The unnamed code was used with PBEsol to calculate the maximum gap near the Fermi level and distance to the site's neighbours of 9 point defects in crystals that contain tin. The table gives the results.

```
crystal	crystal structure	defect	max. gap near the Fermi level (eV)	mean distance to neighbours (Å)
ZnSnF6	R-3	In-doped, cell of 32 atoms	3.736	2.0717
HfSnO4	P-42_1m	In-doped, cell of 24 atoms	2.392	2.1507
Zn4SiSnO8	F-43m	H-doped, cell of 56 atoms	1.402	1.5164
Zr2HfSnS2O6	Fmm2	Nb-doped, cell of 24 atoms	1.581	1.9276
Cu2ZnSnS4	I-42m	20% Hf	0.287	2.4054
Ga4SiSnO10	Amm2	10% N	0.976	1.9402
TiSnPb2O6	P4mm	Y-doped, cell of 40 atoms	2.313	2.2307
Si3Ge2SnN8	C2/m	12.5% In	1.200	2.1717
Os3Sn15O14	Cm	N-doped, cell of 32 atoms	1.464	2.0353
```

The distance to the site's neighbours ranges from 1.5164 Å for H-doped Zn4SiSnO8 to 2.4054 Å for Cu2ZnSnS4 with 20% Hf. No clear trend links the distance to the site's neighbours to the maximum gap near the Fermi level in these crystals.